The table below lists the density, volume per atom and band gap of 10 crystals of space group Cm, all calculated with PBEsol in the unnamed code.

| crystal | density (g/cm³) | volume per atom (Å³) | band gap (eV) |
|---|---|---|---|
| AlIn2BN4 | 5.9 | 11.4 | 0.7 |
| Ba2CuAgO3 | 5.5 | 21.3 | 1.6 |
| TaAl2Co3 | 9.1 | 12.5 | 0.0 |
| Sc2GaInSiO8 | 4.9 | 11.3 | 2.9 |
| Ca5CdO6 | 3.6 | 15.9 | 2.4 |
| InGe2Sb3Te4Se4 | 6.1 | 28.1 | 0.0 |
| SiGe3Sn2N8 | 6.6 | 10.8 | 1.1 |
| Ba2MgInSiGe | 4.8 | 29.9 | 0.0 |
| GePb2C | 8.7 | 23.7 | 0.0 |
| AlIn5Sb4As2 | 5.5 | 31.4 | 0.0 |

Crystals with a larger volume per atom tend to have a smaller band gap, although the trend is not without exceptions. Ba2CuAgO3 and AlIn2BN4 run counter to this tendency. Ba2CuAgO3 has the larger volume per atom of the two, 21.3 Å³ against 11.4 Å³, but a larger band gap, 1.6 eV against 0.7 eV. Likewise, Ca5CdO6 has a larger volume per atom than SiGe3Sn2N8 (15.9 Å³ and 10.8 Å³, respectively), but a larger band gap (2.4 eV and 1.1 eV). Averaged over the 3 crystals that contain oxygen, the band gap is 2.3 eV. The remaining crystals average 0.3 eV.